## The longitudinal speed of sound, Young's modulus and minimum optical phonon frequency of crystals of space group Cm that contain phosphorus

Each row of the table is one of 13 crystals of space group Cm that contain phosphorus. The longitudinal speed of sound, Young's modulus and minimum optical phonon frequency are given for each. The calculations used PET-MAD-S 1.6 and were run in UPET.

```
crystal     longitudinal speed of sound (km/s)  Young's modulus (GPa)  min. optical phonon at Γ (cm⁻¹)
AlGa3Bi3P                                3.619                     70                             37.2
In4SbP2N                                 4.412                     79                             48.1
In4AsP3                                  4.530                     75                             51.9
AlGaIn4P6                                5.218                     93                             55.7
Al5Sb2As2P                               5.394                     90                             63.0
AlGa2In3P6                               5.433                    100                             58.7
Al5SbAs3P3                               5.757                     99                             49.0
WMoAs2P2                                 5.875                    257                            147.7
Al5InAs3P3                               5.958                    101                             52.2
Al4SbAsP2                                5.986                     96                             69.9
WMoAsP3                                  6.139                    269                            151.0
Al3Ga2AsP4                               6.440                    116                             92.4
Al8GaInP10                               7.020                    114                             64.9
```

In this set, WMoAsP3 has the highest Young's modulus: 269 GPa. AlGa3Bi3P lies at the other end, with 70 GPa. The longitudinal speed of sound and the Young's modulus tend to rise together in this table. A crystal with a higher longitudinal speed of sound will most often have a higher Young's modulus. A few may break the pattern.

Not every pair follows the trend. For Al4SbAsP2 the longitudinal speed of sound is 5.986 km/s and the Young's modulus is 96 GPa. For AlGa2In3P6 they are 5.433 km/s and 100 GPa. So Al4SbAsP2 has the higher longitudinal speed of sound, but its Young's modulus is lower. A further case is Al8GaInP10 versus WMoAs2P2. Al8GaInP10 has the higher longitudinal speed of sound, 7.020 km/s compared with 5.875 km/s. Even so, its Young's modulus is lower. It comes to 114 GPa, while WMoAs2P2 has 257 GPa. Look at one pair: WMoAs2P2 and Al5InAs3P3. The longitudinal speed of sound hardly differs (5.875 km/s, 5.958 km/s). The Young's modulus differs a good deal (257 GPa, 101 GPa). The mean Young's modulus is 98 GPa for the 9 crystals that contain aluminium. It is 170 GPa for the others in the table.